Table of band gap and lattice parameter a for crystals of space group I-42d

The values in this table are calculated band gap and lattice parameter a for 10 crystals of space group I-42d, obtained with vdW-DF-C09 as implemented in SIESTA. The mean atomic mass is not a calculated result but follows from the formula.

```
crystal,band gap (eV),mean atomic mass (u),a (Å)
GaAgSe2,0.3,83.88,6.0385
AgGaS2,1.0,60.43,5.7444
GaCuTe2,0.3,97.12,6.0653
CdGeAs2,0.0,83.72,6.0067
AlCuSe2,1.1,62.12,5.6219
GaAgTe2,0.2,108.20,6.3737
CdGeN2,0.7,53.26,4.9478
CaTiN2,2.5,28.99,5.4382
CaGeN2,2.6,35.18,5.4951
AlCuTe2,1.2,86.43,6.0660
```

The lattice parameter a is largest for GaAgTe2 (6.3737 Å) and smallest for CdGeN2 (4.9478 Å). A higher mean atomic mass is, as a rule, accompanied by a larger lattice parameter a. The tendency does not hold for GaCuTe2 and AlCuTe2. Although the mean atomic mass of GaCuTe2, 97.12 u, is higher than that of AlCuTe2, 86.43 u, its lattice parameter a of 6.0653 Å is smaller than the 6.0660 Å of AlCuTe2. The mean lattice parameter a is 5.2937 Å for the 3 crystals that contain nitrogen and 5.9881 Å for the others.